This table lists longitudinal speed of sound and density for 16 crystals of four elements. All values were calculated with PET-MAD-S 1.6 in UPET 0.3.1.

| crystal | longitudinal speed of sound (km/s) | density (g/cm³) |
|---|---|---|
| TiW2MoGe8 (Pm) | 5.4 | 9.558 |
| MgZrAlIr (F-43m) | 5.1 | 8.285 |
| TiAlWC (P-3m1) | 6.1 | 8.274 |
| CdHg2SnTe4 (Pmmm) | 3.0 | 8.108 |
| Ga2InAg3C3 (P-62m) | 5.0 | 7.027 |
| CuPbPF (P4/mmm) | 3.8 | 6.968 |
| InBSbAs (P3m1) | 4.5 | 5.826 |
| CsCdIF2 (Pmmm) | 3.3 | 5.128 |
| Ga3InSb2P2 (R3m) | 4.5 | 5.048 |
| AlGa2SbAs2 (P3m1) | 4.7 | 4.884 |
| AlGaB2As4 (P-42m) | 6.1 | 4.808 |
| Ga2TeSeS (Cc) | 3.5 | 4.580 |
| Cs2Cd2Br3Cl3 (R-3m) | 3.4 | 4.424 |
| Al2GaInP4 (Pm) | 6.2 | 3.468 |
| Cs2NaSbCl6 (Fm-3m) | 3.3 | 3.302 |
| K2CaMgF6 (Fm-3m) | 6.0 | 2.906 |

In this table, density and longitudinal speed of sound show no clear relation. AlGa2SbAs2 and AlGaB2As4 have nearly the same density, 4.884 g/cm³ and 4.808 g/cm³. Their longitudinal speeds of sound differ clearly, at 4.7 km/s and 6.1 km/s. The longitudinal speed of sound ranges from 3.0 km/s for CdHg2SnTe4 to 6.2 km/s for Al2GaInP4. The mean longitudinal speed of sound is 3.2 km/s for the 3 crystals that contain cadmium. For the remaining crystals it is 4.9 km/s.